Volume per atom, density and band gap for a set of crystals that contain carbon

This table holds calculated values of the volume per atom, density and band gap for 6 crystals that contain carbon, obtained with HSE06+D3(BJ) in VASP 6.6.1. The column for mean atomic mass comes from the formula alone and not from the calculations.

\begin{tabular}{lrrrrr}
\hline
crystal & structure & volume per atom (Å³) & mean atomic mass (u) & density (g/cm³) & band gap (eV) \\
\hline
H4C5 & P2\_1/c & 9.201 & 7.1 & 1.285 & 3.9 \\
AgCSN & P2\_1/m & 18.169 & 41.5 & 3.792 & 3.1 \\
Se2C & rutile & 29.256 & 56.7 & 3.215 & 2.9 \\
AgCNO & P2\_1/m & 14.805 & 37.5 & 4.203 & 4.5 \\
CS2 & rutile & 26.346 & 25.4 & 1.599 & 3.8 \\
H4C8N & P-1 & 10.158 & 8.8 & 1.435 & 2.1 \\
\hline
\end{tabular}

Where the mean atomic mass is higher, the volume per atom is mostly larger too. An exception is AgCSN: its mean atomic mass of 41.5 u is higher than that of CS2 (25.4 u), while its volume per atom of 18.169 Å³ is smaller than that of CS2 (26.346 Å³). Splitting the table, we find a mean volume per atom of 14.377 Å³ for the 3 crystals that contain nitrogen and of 21.601 Å³ for the rest. The volume per atom is largest for Se2C, at 29.256 Å³, and smallest for H4C5, at 9.201 Å³.